Table of defect formation energy and gap between filled and empty levels for point defects in crystals that contain bromine

For 9 point defects in crystals that contain bromine, the defect formation energy and gap between filled and empty levels were calculated with PBEsol, using VASP 6.6.1. The table collects the results.

| crystal | crystal structure | defect | defect formation energy (eV) | gap between filled and empty levels (eV) |
|---|---|---|---|---|
| CsGeBr3 | R3m | Br vacancy, cell of 34 atoms | 2.69 | 0.000 |
| Cs2Ge2I3Br3 | Cm | Br vacancy (next to 1 Ge), cell of 29 atoms | 2.74 | 0.000 |
| CrAsBr | R3m | C interstitial, cell of 25 atoms | 1.89 | 0.000 |
| Cs2IBr | I4/mmm | Br vacancy, −0.8% biaxial strain in the (001) plane, cell of 31 atoms | 4.10 | 0.171 |
| CaH12Br2O6 | P321 | Br interstitial, cell of 43 atoms | 1.17 | 0.499 |
| La2I3Br3 | P-6 | O interstitial, cell of 25 atoms | −0.94 | 1.839 |
| NaAgBrCl | R3m | Br-on-Cl antisite, cell of 28 atoms | 0.21 | 2.102 |
| Cs2BrCl | P4/mmm | Cl-on-Br antisite, cell of 32 atoms | −0.22 | 4.676 |
| Li5BrCl4 | I4/mmm | Br-on-Cl antisite (site 2 of 2), cell of 50 atoms | 0.46 | 5.732 |

The Br vacancy in Cs2IBr has the highest defect formation energy in the table, 4.10 eV, and the O interstitial in La2I3Br3 has the lowest, at −0.94 eV. As a rule, though not without exceptions, a higher defect formation energy goes with a smaller gap between filled and empty levels in this table. The tendency does not hold for the Br-on-Cl antisite in Li5BrCl4 and the O interstitial in La2I3Br3. The defect formation energy of the Br-on-Cl antisite in Li5BrCl4 is higher (0.46 eV against −0.94 eV), but its gap between filled and empty levels is larger (5.732 eV against 1.839 eV). The energies below are for neutral defects, measured against the pure elements as the source and sink of atoms.